Consider the following 13 crystals with the fluorite structure that contain oxygen. Their lattice parameters a were calculated using VASP 6.6.1 at the PBE level, and the results are given in the table. The mean atomic mass is not a result of the calculations. It follows directly from the chemical formula.

```
crystal  mean atomic mass (u)  a (Å)
PbO2                     79.7  5.411
TeO2                     53.2  5.374
SnO2                     50.2  5.149
CdO2                     48.1  5.381
AgO2                     46.6  5.160
RhO2                     45.0  4.911
ZrO2                     41.1  5.117
CuO2                     31.8  4.827
CrO2                     28.0  4.711
TiO2                     26.6  4.833
SiO2                     20.0  4.581
CO2                      14.7  4.501
LiO2                     13.0  4.629
```

- As a general tendency, where the lattice parameter a is larger, the mean atomic mass is higher too.
- Compare CdO2 with TeO2. The lattice parameter a of CdO2 is larger (5.381 Å against 5.374 Å), while its mean atomic mass is lower (48.1 u against 53.2 u).
- Compare PbO2 and CdO2. Their lattice parameters a are nearly equal (5.411 Å and 5.381 Å), whereas the mean atomic mass is 79.7 u for the one and 48.1 u for the other.
- No crystal in the table exceeds the lattice parameter a of PbO2, which is 5.411 Å, and none falls below that of CO2, which is 4.501 Å.